For this report, the formation energy, lattice parameter a and basal-plane product of resistivity and mean free path of 9 crystals of space group P3m1 that contain tin were calculated with r2SCAN using the unnamed code, and the results are collected in the following table.

| crystal | formation energy (eV/atom) | a (Å) | basal-plane product of resistivity and mean free path (×10⁻¹⁶ Ω m²) |
|---|---|---|---|
| InAuPd2Sn | -0.4132 | 4.454 | 10.1 |
| InAuPdSn | -0.3698 | 4.203 | 8.6 |
| AuPd2SnSb | -0.2898 | 4.493 | 12.7 |
| AuPdSnSb | -0.2826 | 4.240 | 10.7 |
| CuPdSnSb | -0.2391 | 4.135 | 9.6 |
| AgPdSnSb | -0.2142 | 4.258 | 10.6 |
| AgAuPdSn2 | -0.1102 | 4.540 | 12.4 |
| NiAuPdSn | -0.0549 | 4.022 | 11.7 |
| CuAgSn2 | 0.2780 | 3.263 | 8.1 |

Crystals with a larger basal-plane product of resistivity and mean free path tend to have a larger lattice parameter a as well, although this is a general tendency and not a strict rule. Not all crystals fit this pattern, as the case of NiAuPdSn and InAuPd2Sn shows: the basal-plane product of resistivity and mean free path of NiAuPdSn is larger (11.7 ×10⁻¹⁶ Ω m² against 10.1 ×10⁻¹⁶ Ω m²), while its lattice parameter a is smaller (4.022 Å against 4.454 Å). The two ends of the range of basal-plane product of resistivity and mean free path are AuPd2SnSb, with the largest basal-plane product of resistivity and mean free path of 12.7 ×10⁻¹⁶ Ω m², and CuAgSn2, with the smallest basal-plane product of resistivity and mean free path of 8.1 ×10⁻¹⁶ Ω m².